For 10 crystals that contain molybdenum, the formation energies were calculated with PBE+D3(BJ), using GPAW. The results are given in the table below. The mean atomic mass is taken from the formula of each crystal and was not calculated.

```
crystal           formation energy (eV/atom)  mean atomic mass (u)
Ta2WMoSe8 (Pmm2)                     -0.7068                106.12
WMo3Te2Se6 (Pm)                      -0.5309                100.06
TaMoSe4 (C2/m)                       -0.7387                 98.80
Ta3MoSe3S5 (Cm)                      -0.9880                 86.33
NbMoI2N2 (P-6m2)                      0.1158                 78.45
TaMoSeS3 (P-3m1)                     -0.9747                 75.34
Ta3MoS8 (Cm)                         -1.1421                 74.61
Mo4Se3S5 (P3m1)                      -0.8840                 65.08
VMoS4 (Pmma)                         -0.9898                 45.86
TiVMo2S8 (P-6m2)                     -1.0672                 45.60
```

In most cases, a higher formation energy goes together with a higher mean atomic mass. Compare NbMoI2N2 and Ta2WMoSe8: the formation energy is higher for NbMoI2N2 (0.1158 eV/atom as opposed to -0.7068 eV/atom), yet the mean atomic mass of NbMoI2N2 is lower, at 78.45 u against 106.12 u. Taking the 6 crystals that contain sulfur as one group, their mean formation energy is -1.0076 eV/atom. The remaining crystals have a mean of -0.4652 eV/atom.